We calculated the lattice parameter a and density of 10 crystals of space group P3_121 that contain oxygen using SevenNet-l3i5 as implemented in SevenNet, and the results are collected in the following table. The mean atomic mass given in the table follows from the composition alone and does not depend on the calculations.

<table>
<tr><th>crystal</th><th>a (Å)</th><th>mean atomic mass (u)</th><th>density (g/cm³)</th></tr>
<tr><td>AlSbO4</td><td>5.30</td><td>35.46</td><td>3.7</td></tr>
<tr><td>GaAsO4</td><td>5.11</td><td>34.77</td><td>3.9</td></tr>
<tr><td>AlAsO4</td><td>5.13</td><td>27.65</td><td>3.2</td></tr>
<tr><td>AlBiO4</td><td>5.28</td><td>49.99</td><td>5.1</td></tr>
<tr><td>TiO2</td><td>5.76</td><td>26.62</td><td>2.2</td></tr>
<tr><td>GaSbO4</td><td>5.30</td><td>42.58</td><td>4.3</td></tr>
<tr><td>SiO2</td><td>5.03</td><td>20.03</td><td>2.5</td></tr>
<tr><td>AlPO4</td><td>5.06</td><td>20.33</td><td>2.4</td></tr>
<tr><td>HfO2</td><td>6.22</td><td>70.16</td><td>4.7</td></tr>
<tr><td>GeO2</td><td>5.10</td><td>34.88</td><td>4.0</td></tr>
</table>

Across the table, the lattice parameter a generally follows the mean atomic mass: where the mean atomic mass is higher, the lattice parameter a is usually larger too. This trend does not hold for every pair, however. Of AlBiO4 and TiO2, AlBiO4 has the higher mean atomic mass (49.99 u against 26.62 u), yet its lattice parameter a (5.28 Å) is smaller than that of TiO2 (5.76 Å).